Table of effective electron mass, effective hole mass and band gap for crystals that contain nitrogen

The table lists the effective electron mass, effective hole mass and band gap of 9 crystals that contain nitrogen, calculated with rev-vdW-DF2 in VASP. Structural relaxation preceded these calculations and used PBE. Mean atomic masses come from the chemical formulas, not from the calculations.

| crystal | electron mass (mₑ) | hole mass (mₑ) | band gap (eV) | mean atomic mass (u) |
|---|---|---|---|---|
| ScAl2GaIn2N6 (Cm) | 0.21 | 0.914 | 1.430 | 40.19 |
| ScAl3In2N6 (Cm) | 0.24 | 1.225 | 1.669 | 36.63 |
| YAl2In2N5 (Cm) | 0.22 | 1.539 | 1.152 | 44.25 |
| Al5GaN6 (Cm) | 0.29 | 0.720 | 3.603 | 24.06 |
| YAlN2 (C2/m) | 0.32 | 1.062 | 1.938 | 35.98 |
| ScGa3In2N6 (Cm) | 0.14 | 0.454 | 0.964 | 47.32 |
| ScAlGa2In2N6 (Cm) | 0.17 | 0.689 | 1.180 | 43.76 |
| Y2Sc3GaN6 (Cm) | 0.27 | 0.515 | 0.452 | 38.87 |
| ZnSiN2 (R-3m) | 0.42 | 0.684 | 2.118 | 30.37 |

As a rule, the mean atomic mass is lower where the effective electron mass is larger, with some exceptions. Compared with ScAl2GaIn2N6, YAl2In2N5 has the larger effective electron mass (0.22 mₑ against 0.21 mₑ) and still the higher mean atomic mass (44.25 u against 40.19 u). The largest effective electron mass is found for ZnSiN2 and the smallest for ScGa3In2N6, with 0.42 mₑ and 0.14 mₑ.